Here are 14 crystals of space group R3. For each I give the mean nearest-neighbour distance and elastic constant C11 as I calculated them at the PET-OMat-S level with UPET.

\begin{tabular}{lrr}
\hline
crystal & mean nearest-neighbour distance (Å) & C11 (GPa) \\
\hline
CrFe3Si4 & 2.28 & 373.3 \\
Sc2AlGaO6 & 1.96 & 330.8 \\
Fe3PdIr3 & 2.61 & 329.0 \\
V3CrO6 & 2.02 & 302.9 \\
Sc2CrFeO6 & 2.02 & 299.1 \\
TiCr3O6 & 1.99 & 290.4 \\
VMnCrAlO6 & 1.93 & 261.3 \\
FeNi2TeO6 & 2.00 & 261.1 \\
Ru4Ge3Pb & 2.52 & 234.1 \\
Li2HfWO6 & 1.97 & 233.9 \\
TiAlBi2O6 & 2.02 & 211.1 \\
Mg2ZrVS6 & 2.45 & 113.1 \\
MgTiSb2S6 & 2.49 & 68.6 \\
Ag6WSiO8 & 1.91 & 56.7 \\
\hline
\end{tabular}

I can't find any clear relation between mean nearest-neighbour distance and elastic constant C11 in this table. The elastic constant C11 ranges from 56.7 GPa for Ag6WSiO8 up to 373.3 GPa for CrFe3Si4. VMnCrAlO6 and Ag6WSiO8 have nearly the same mean nearest-neighbour distance (1.93 Å and 1.91 Å), but their elastic constants C11 differ clearly: 261.3 GPa and 56.7 GPa.